# Crystals that contain yttrium: longitudinal speed of sound, density, elastic constant C11 and Young's modulus

This entry recorded the longitudinal speed of sound, density, elastic constant C11 and Young's modulus of 13 crystals that contain yttrium. All values were calculated at the SevenNet-l3i5 level with SevenNet 0.13.0.

```
crystal	longitudinal speed of sound (km/s)	density (g/cm³)	C11 (GPa)	Young's modulus (GPa)
YTaCu8Ag2 (R3m)	4.3	9.60	188	101
Y2ZnPt (P4/mmm)	3.7	8.12	115	61
YNiSb (half-Heusler)	4.6	6.95	173	93
La2YAlO6 (R-3)	5.9	6.09	248	140
YScAlBiO6 (R3)	6.0	6.05	260	155
YCu (CsCl type)	4.1	6.02	102	64
YN (rock salt)	7.2	5.74	285	259
Y4AlN5 (R-3m)	7.0	5.53	267	198
YGaO3 (P6_3/mmc)	6.8	5.36	227	175
YTi3N (Pm-3m)	5.0	4.98	124	59
Y3GaN4 (P-43m)	5.8	4.86	147	94
YS (rock salt)	5.4	4.72	198	81
Y4SbAsS3 (P-6m2)	4.4	4.48	81	50
```

No crystal in the table exceeded YN in elastic constant C11, which came to 285 GPa, and none fell below Y4SbAsS3, at 81 GPa. Crystals with a higher Young's modulus tended to have a higher elastic constant C11 as well. The tendency did not hold for YCu and YTi3N. With a higher Young's modulus (64 GPa against 59 GPa), YCu nevertheless had the lower elastic constant C11 of the two (102 GPa against 124 GPa). Taken separately, the 3 crystals that contain aluminium averaged 258 GPa in elastic constant C11, while the others averaged 164 GPa.